# Summary of mean nearest-neighbour distance and net spin moment per atom for crystals of 5 elements

The table lists the mean nearest-neighbour distance and net spin moment per atom of 11 crystals of 5 elements, calculated with PBEsol in VASP 6.6.1. The mean atomic mass was not a calculated result but followed from the formula.

| crystal | mean nearest-neighbour distance (Å) | mean atomic mass (u) | net moment per atom (μB) |
|---|---|---|---|
| TiNbVWO8 (Pmmm) | 1.966 | 42.0 | 0.19 |
| LaEuVPO8 (I-4m2) | 1.760 | 41.7 | 0.50 |
| Mg4Sc2NbVSb4 (C222) | 2.898 | 68.2 | 0.28 |
| LiNbFeBiO6 (Pm) | 1.917 | 46.1 | 0.50 |
| Mg4Cr4P4BrCl3 (Imm2) | 2.410 | 38.5 | 1.00 |
| BaSrNiWO6 (F-43m) | 2.113 | 56.3 | 0.20 |
| NaLaTaRuO6 (F-43m) | 2.125 | 54.0 | 0.06 |
| TiNbVWO8 (Pm) | 1.935 | 42.0 | 0.17 |
| La2MnCoSiGe (Pmm2) | 2.563 | 82.1 | 0.09 |
| NbVWMoO10 (Pmm2) | 1.772 | 41.7 | 0.04 |
| MnFeCo2Ni2Pd2 (Pmmm) | 2.538 | 69.9 | 1.39 |

- No clear relation between mean nearest-neighbour distance and net spin moment per atom showed up in this table.
- La2MnCoSiGe and MnFeCo2Ni2Pd2 had nearly the same mean nearest-neighbour distance, 2.563 Å and 2.538 Å, but clearly different net spin moment per atom: 0.09 μB against 1.39 μB.
- For the crystals that contain oxygen, 7 in all, the mean net spin moment per atom came to 0.24 μB. The others averaged 0.69 μB.
- For net spin moment per atom, the extremes were MnFeCo2Ni2Pd2 at 1.39 μB and NbVWMoO10 at 0.04 μB.